# Crystals of three elements: density of states near the Fermi level and Young's modulus

Here are 6 crystals of three elements with their density of states near the Fermi level and Young's modulus. These values come from optB88-vdW calculations run in VASP.

| crystal | DOS within 0.2 eV of the Fermi level (states/eV per atom) | Young's modulus (GPa) |
|---|---|---|
| NbAlRu2 (Heusler) | 0.07 | 295.0 |
| AlRu2Mo (Heusler) | 0.98 | 203.3 |
| CuPd2Sn (P4/mmm) | 0.43 | 113.0 |
| Li2TiAl (Heusler) | 0.61 | 107.9 |
| LiAlAg2 (Heusler) | 0.28 | 84.6 |
| AuPd2Sn (P4/mmm) | 0.60 | 66.9 |

The density of states near the Fermi level ranges from 0.07 states/eV per atom for NbAlRu2 up to 0.98 states/eV per atom for AlRu2Mo. For these crystals, knowing the density of states near the Fermi level doesn't tell you much about the Young's modulus.